**Germanium vacancies and their maximum shift of a host atom and defect formation energy**

The table holds calculated maximum shift of a host atom and defect formation energy. It covers 6 germanium vacancies. The calculations used PBE in GPAW 26.7.0.

```
crystal   crystal structure                                                defect  max. shift of a host atom (Å)  defect formation energy (eV)
Ge3As4                P-43m                          Ge vacancy, cell of 27 atoms                          0.940                         0.632
Si2GeSn                  Cm  Ge vacancy (next to 2 Ge and 2 Si), cell of 35 atoms                          0.624                         2.586
Si3Ge2Sn               Imm2  Ge vacancy (next to 2 Ge and 2 Si), cell of 29 atoms                          2.128                         1.471
SiGe5                  Imm2  Ge vacancy (next to 3 Ge and 1 Si), cell of 29 atoms                          0.418                         2.714
Ge5SnN8               F-43m            Ge vacancy (6-fold site), cell of 27 atoms                          0.182                         7.397
Si2Ge                    Pm            Ge vacancy (site 2 of 4), cell of 23 atoms                          0.269                         3.255
```

There is a negative tendency. Where the maximum shift of a host atom is larger, the defect formation energy is mostly lower. Compare the Ge vacancy in Si3Ge2Sn and the Ge vacancy in Ge3As4. The maximum shift of a host atom of the Ge vacancy in Si3Ge2Sn is larger: 2.128 Å against 0.940 Å. But its defect formation energy is higher: 1.471 eV against 0.632 eV. The defect formation energy ranges from 0.632 eV for the Ge vacancy in Ge3As4 to 7.397 eV for the Ge vacancy in Ge5SnN8.

We treat neutral defects only. The reference for exchanged atoms is the pure elements.